## The density of states near the Fermi level, degree of spin polarisation near the Fermi level and net spin moment per atom of crystals that contain platinum

Calculations with vdW-DF2 in SIESTA yield the density of states near the Fermi level, degree of spin polarisation near the Fermi level and net spin moment per atom of the 6 crystals that contain platinum in the table. Structural relaxation had been carried out separately, with PBE. The mean atomic mass comes from the formula, not from the calculations.

```
crystal               mean atomic mass (u)  DOS within 0.2 eV of the Fermi level (states/eV per atom)  degree of spin polarisation (%)  net moment per atom (μB)
Al3CoPtRu (P4mm)                        73                                                       0.31                              6.5                     0.051
Al3CoPtRh (P4mm)                        73                                                       0.39                             23.1                     0.132
Fe3Co2Pt (P-3m1)                        80                                                       1.09                             75.7                     2.089
VPtSi (half-Heusler)                    91                                                       0.80                             99.8                     0.333
CoPtSi (P3m1)                           94                                                       0.63                             39.7                     0.158
FePt (P4/mmm)                          125                                                       0.65                             43.8                     1.647
```

No crystal in the table exceeds the degree of spin polarisation near the Fermi level of VPtSi (99.8 %), and none falls below that of Al3CoPtRu (6.5 %). As a tendency, crystals whose density of states near the Fermi level is higher also have a higher degree of spin polarisation near the Fermi level. The tendency does not hold for Fe3Co2Pt and VPtSi: the density of states near the Fermi level of Fe3Co2Pt is higher (1.09 states/eV per atom against 0.80 states/eV per atom), but its degree of spin polarisation near the Fermi level, 75.7 %, is lower than that of VPtSi, 99.8 %.